### Bulk modulus, volume per atom and transverse speed of sound of crystals of space group C2

What we had here were 9 crystals of space group C2, and for each of them we calculated the bulk modulus, volume per atom and transverse speed of sound with PET-OMat-S, using UPET 0.3.1.

| crystal | bulk modulus (GPa) | volume per atom (Å³) | transverse speed of sound (km/s) |
|---|---|---|---|
| V2Si3Ge | 162.78 | 13.308 | 4.766 |
| ZrTi2NbSi6Ge2 | 132.24 | 15.451 | 4.258 |
| HfTi3Si4Ge4 | 121.33 | 15.693 | 3.675 |
| HfTiSi3Ge | 126.62 | 15.719 | 3.611 |
| Ta2Mo8Si3Ge3 | 210.43 | 15.192 | 3.215 |
| V2MnCdO7 | 83.02 | 14.157 | 2.500 |
| Ga4Co6GeSn3 | 120.61 | 14.923 | 2.365 |
| In2Cu2Se3S | 55.80 | 24.390 | 2.017 |
| CdAg2SiSe2S2 | 50.47 | 24.515 | 1.788 |

Crystals whose transverse speed of sound was higher usually had a bulk modulus that was higher as well, with some exceptions. Take ZrTi2NbSi6Ge2 and Ta2Mo8Si3Ge3. ZrTi2NbSi6Ge2 had a higher transverse speed of sound (4.258 km/s vs. 3.215 km/s) but a lower bulk modulus (132.24 GPa vs. 210.43 GPa), which went against the trend.

For transverse speed of sound, the range ran from 1.788 km/s for CdAg2SiSe2S2 up to 4.766 km/s for V2Si3Ge. The 6 crystals that contain germanium had a mean transverse speed of sound of 3.648 km/s, compared with 2.102 km/s for the others. We should keep in mind that calculations of this kind do not settle whether all of these crystals can be made. Some are known only on paper.